## Computed degree of spin polarisation near the Fermi level, density of states near the Fermi level and maximum atomic spin moment of crystals that contain palladium

I ran LDA calculations in GPAW for 10 crystals that contain palladium, and the table gives their degree of spin polarisation near the Fermi level, density of states near the Fermi level and maximum atomic spin moment. Before these calculations, I relaxed the crystal structures with PBEsol. The mean atomic mass column is derived from the formulas, not from the calculations.

```
crystal,structure,degree of spin polarisation (%),DOS within 0.2 eV of the Fermi level (states/eV per atom),mean atomic mass (u),max. spin moment of an atom (μB)
FeCoPdPt,Pmmm,51,0.803,104,2.879
Fe3Co4Pd,Pm,56,0.952,64,2.582
Fe3Co3Pd,R3,47,0.984,64,2.497
FePdPt2,I4/mmm,6,0.992,138,2.982
VPd4Ge,P-6m2,35,0.995,92,1.195
FeCo2Pd,I4/mmm,64,1.011,70,2.613
Co5Pd,P4/mmm,70,1.146,67,1.675
CoCuPdPt,Pmmm,68,1.457,106,1.817
NiAuPd2,P3m1,60,1.496,117,0.735
NiPd,P-3m1,72,1.991,83,0.791
```

At the top of the degree of spin polarisation near the Fermi level range is NiPd with 72 %, and at the bottom is FePdPt2 with 6 %. The density of states near the Fermi level and the degree of spin polarisation near the Fermi level tend to move together in this set: crystals with a higher density of states near the Fermi level usually have a higher degree of spin polarisation near the Fermi level. Against this trend, FePdPt2 has a degree of spin polarisation near the Fermi level of 6 %, which is lower than the 51 % of FeCoPdPt, although its density of states near the Fermi level of 0.992 states/eV per atom is higher than the 0.803 states/eV per atom of FeCoPdPt. Although FePdPt2 and VPd4Ge match closely in density of states near the Fermi level (0.992 states/eV per atom against 0.995 states/eV per atom), their degree of spin polarisation near the Fermi level is clearly different (6 % against 35 %).